For this exercise we calculated the change in volume per atom and maximum gap near the Fermi level of 12 point defects in crystals that contain oxygen with PBEsol, using the unnamed code, and collected the results in the table.

| crystal | crystal structure | defect | change in volume (%) | max. gap near the Fermi level (eV) |
|---|---|---|---|---|
| GeO2 | P4_2/mnm | F-doped, cell of 24 atoms | 3.8 | 0.98 |
| La2Ti2O7 | Fd-3m | V-doped, cell of 44 atoms | -0.3 | 2.10 |
| Bi2SeO2 | I4/mmm | 12.5% Te | 1.2 | 0.22 |
| ZnO | wurtzite | 12.5% Te | 6.7 | 0.78 |
| BaTiO3 | R3m | Sr-doped, cell of 35 atoms | 6.7 | 2.67 |
| InGaZnO4 | R3m | Si-doped, cell of 28 atoms | -0.4 | 1.21 |
| MgZn2O3 | Pmm2 | La-doped, cell of 48 atoms | 3.1 | 1.22 |
| Pb3O4 | Pbam | Al-doped, cell of 28 atoms | -5.9 | 0.63 |
| HfSiO4 | I4_1/amd | Re-doped, cell of 48 atoms | -0.5 | 2.33 |
| MgZnO2 | Pmc2_1 | 12.5% Ga | 1.0 | 1.87 |
| Ba2HfTiO6 | Pmm2 | 16.7% N | 0.7 | 1.09 |
| LaNbO4 | I4_1/a | 12.5% Hf | 0.0 | 4.01 |

The maximum gap near the Fermi level does not follow the change in volume per atom in any recognisable way in this set. The maximum gap near the Fermi level is largest for LaNbO4 with 12.5% Hf, at 4.01 eV, and smallest for Bi2SeO2 with 12.5% Te, at 0.22 eV.